Calculated Young's modulus and mean nearest-neighbour distance of crystals that contain tellurium

Here are the calculated Young's modulus and mean nearest-neighbour distance of 9 crystals that contain tellurium. Method: SevenNet-l3i5, run in SevenNet 0.13.0.

| crystal | structure | Young's modulus (GPa) | mean nearest-neighbour distance (Å) |
|---|---|---|---|
| Co2WTeO8 | P2 | 138.29 | 1.9355 |
| Cu2HgSiTeSeS2 | Cm | 49.44 | 2.3320 |
| Zn5Te2Se2S | R3m | 50.83 | 2.4928 |
| Mg3Cd2Te3Se2 | Cm | 35.02 | 2.6947 |
| Zn3CdTe4 | P-43m | 45.56 | 2.7092 |
| MnCdTe2 | I-42d | 31.62 | 2.7845 |
| ZnCd2HgTe4 | P3m1 | 33.78 | 2.8047 |
| AlGaIn2Te3Se | Immm | 48.45 | 2.8684 |
| In2SnTe | I-42d | 16.44 | 2.8897 |

- In most cases, the crystal with the higher Young's modulus has the smaller mean nearest-neighbour distance.
- The trend fails for AlGaIn2Te3Se and Mg3Cd2Te3Se2. AlGaIn2Te3Se has the higher Young's modulus of the two, 48.45 GPa against 35.02 GPa. Still, its mean nearest-neighbour distance is larger, at 2.8684 Å against 2.6947 Å.
- In mean nearest-neighbour distance, Co2WTeO8 sits at the bottom with 1.9355 Å. In2SnTe sits at the top with 2.8897 Å.